Calculated shear modulus and maximum zone-centre phonon frequency without LO shift of crystals that contain hydrogen

The table lists shear modulus and maximum zone-centre phonon frequency without LO shift for 14 crystals that contain hydrogen, calculated with MACE-MPA-0 in MACE. The mean atomic mass is not a calculated result. It follows from the chemical formula.

```
crystal           shear modulus (GPa)  mean atomic mass (u)  max. phonon at Γ, no LO shift (cm⁻¹)
Mg2GeH2O5 (Imm2)                21.51                    20                                  3626
Na3TaH6O7 (R3)                  20.05                    22                                  3177
Na3AsH6O7 (R3)                  20.86                    15                                  3155
Ca2OsH6 (Fm-3m)                 41.15                    31                                  1913
LiCuH2 (R-3m)                   18.90                    18                                  1844
TiCrH (Amm2)                    56.48                    34                                  1589
HfVH3 (Cmcm)                    28.82                    46                                  1589
LiCuH2 (P4/mmm)                 39.86                    18                                  1562
LiMgH2 (P4/mmm)                 23.78                     8                                  1502
YTi2CoH6 (Amm2)                 45.27                    25                                  1492
ZrFeH2 (Cmmm)                   51.80                    37                                  1414
ZrVH4 (R-3m)                    47.07                    24                                  1320
ZrTiFe2H2 (Amm2)                49.79                    42                                  1184
HfTiFe2H2 (Amm2)                58.04                    57                                  1098
```

HfTiFe2H2 has the highest shear modulus, at 58.04 GPa. LiCuH2 (R-3m) has the lowest, at 18.90 GPa. Maximum zone-centre phonon frequency without LO shift and shear modulus tend to move in opposite directions here. Crystals with a higher maximum zone-centre phonon frequency without LO shift mostly show a lower shear modulus. TiCrH and YTi2CoH6 do not follow this tendency. TiCrH has the higher maximum zone-centre phonon frequency without LO shift (1589 cm⁻¹ against 1492 cm⁻¹), but its shear modulus is higher (56.48 GPa against 45.27 GPa). The mean shear modulus is 20.81 GPa among the 3 crystals that contain oxygen and 41.91 GPa among the rest.